Calculated mean nearest-neighbour distance, minimum direct gap, electron affinity and ionisation energy for films with (110) faces that contain tellurium

For 13 films with (110) faces that contain tellurium, mean nearest-neighbour distance, minimum direct gap, electron affinity and ionisation energy as calculated with PBEsol using Quantum ESPRESSO.

| crystal | crystal structure | film | mean nearest-neighbour distance (Å) | minimum direct gap (eV) | electron affinity (eV) | ionisation energy (eV) |
|---|---|---|---|---|---|---|
| SnPbTe2(110) | P4/mmm | 9.6 Å | 3.0841 | 0.24 | 3.9 | 4.105 |
| Sb4Te3Se3(110) | P-1 | 14.0 Å | 2.7567 | 0.35 | 4.5 | 4.862 |
| BaCdTe2(110) | – | 10 Å, Cd at the surface | 3.0576 | 0.40 | 5.3 | 5.707 |
| Pb5TeS4(110) | I4/m | 20.1 Å | 2.8171 | 0.56 | 3.7 | 4.282 |
| BaPbTe2(110) | – | 10 Å, Pb at the surface | 3.1959 | 0.87 | 4.5 | 5.317 |
| CaMgTe2(110) | – | 9 Å, Mg at the surface | 2.9062 | 0.92 | 4.2 | 5.094 |
| PbTe(110) | rock salt | 9.1 Å | 3.0419 | 0.92 | 3.9 | 4.748 |
| CaTe(110) | rock salt | 11.1 Å | 3.0850 | 1.19 | 3.0 | 4.189 |
| BaCaTe2(110) | – | 10 Å, Ca at the surface | 3.1794 | 1.71 | 3.1 | 4.650 |
| BaTe(110) | – | 10 Å, Ba at the surface | 3.3530 | 1.72 | 2.6 | 4.055 |
| SrTe(110) | rock salt | 9.4 Å | 3.2027 | 1.84 | 2.6 | 4.260 |
| BeTe(110) | zinc blende | 11.9 Å | 2.3963 | 2.06 | 3.7 | 5.245 |
| ZnCdTe2(110) | I-42d | 4.5 Å | 2.6155 | 2.15 | 3.2 | 5.395 |

On the whole, the larger the minimum direct gap, the smaller the electron affinity. For BeTe(110) the minimum direct gap is larger than for CaTe(110) (2.06 eV, 1.19 eV), but the electron affinity is larger (3.7 eV, 3.0 eV). Minimum direct gap is largest for ZnCdTe2(110) (2.15 eV) and smallest for SnPbTe2(110) (0.24 eV). Mean minimum direct gap: 0.65 eV for the 4 crystals that contain lead, 1.37 eV for the rest.